**Crystals that contain indium: formation energy, mean nearest-neighbour distance, density and Debye temperature**

The table lists formation energy, mean nearest-neighbour distance, density and Debye temperature for 15 crystals that contain indium. All values were calculated with MACE-MPA-0 in MACE.

```
crystal	structure	formation energy (eV/atom)	mean nearest-neighbour distance (Å)	density (g/cm³)	elastic Debye temperature (K)
Ti12Al3InN4	Im-3m	-1.0001	2.24	4.808	568
La3InN	Pm-3m	-0.9036	2.77	6.764	244
ScInO3	Cm	-2.6368	2.08	5.306	392
Al3InS6	R3	-0.8658	2.41	3.439	418
YAl2InO6	R3	-2.8001	2.00	5.209	574
GaIn5As6	Cm	-0.2554	2.61	5.267	220
ScInN2	R-3m	-0.8182	2.28	6.405	550
MnIn2AgSeS3	Cm	-0.4466	2.48	4.563	175
Zn2Ga3InO8	R-3m	-1.8473	2.03	6.056	499
Sc3Zn2InO8	R-3m	-2.6985	2.08	4.827	523
Al2InSb2As	Cm	-0.2055	2.59	4.596	239
Y5In3O12	P1	-2.9070	2.21	5.912	430
LiInO2	P-6m2	-1.7970	2.12	4.968	405
InNi2Cu	P4/mmm	-0.0556	2.63	9.154	359
Al3GaIn2P6	P31m	-0.4394	2.41	3.459	392
```

Sorting by mean nearest-neighbour distance gives a rough picture of the Debye temperature. Crystals with a larger mean nearest-neighbour distance mostly have a lower Debye temperature. ScInN2 and ScInO3 are an example of an exception. Although the mean nearest-neighbour distance of ScInN2 is larger, at 2.28 Å against 2.08 Å, its Debye temperature is higher, at 550 K against 392 K.

The mean Debye temperature is 470 K for the 6 crystals that contain oxygen and 352 K for all others. Of all crystals in the table, YAl2InO6 has the highest Debye temperature, with 574 K. MnIn2AgSeS3 has the lowest, with 175 K.